Listed here are 6 crystals of space group P3 with their formation energy, bulk modulus, lattice parameter a and Young's modulus. I obtained every value from SevenNet-0 calculations run in SevenNet.

| crystal | formation energy (eV/atom) | bulk modulus (GPa) | a (Å) | Young's modulus (GPa) |
|---|---|---|---|---|
| Ta3Cr2WC6 | 0.0407 | 239 | 5.13 | 103.53 |
| Ta3NbCr2C6 | 0.0263 | 219 | 5.17 | 145.13 |
| TiTa3Cr2C6 | −0.0424 | 193 | 5.12 | 124.18 |
| Ta3NbCr2N6 | −0.7168 | 229 | 5.10 | 161.20 |
| Ta2NbN3 | −0.9562 | 292 | 5.23 | 221.19 |
| Si2Sb3AsO14 | −1.5327 | 51 | 5.09 | 59.22 |

Where the lattice parameter a is larger, the bulk modulus tends to be higher too. The tendency does not hold for Ta3NbCr2C6 and Ta3Cr2WC6. Although Ta3NbCr2C6 has the larger lattice parameter a, 5.17 Å compared with 5.13 Å, its bulk modulus of 219 GPa is lower than the 239 GPa of Ta3Cr2WC6.

I find a mean lattice parameter a of 5.17 Å for the 3 crystals that contain niobium and of 5.11 Å for the remainder. Of all entries, Ta2NbN3 shows the largest lattice parameter a (5.23 Å) and Si2Sb3AsO14 the smallest (5.09 Å).

Whether all of these crystals can be made is not something these calculations show. Some of them exist only on paper.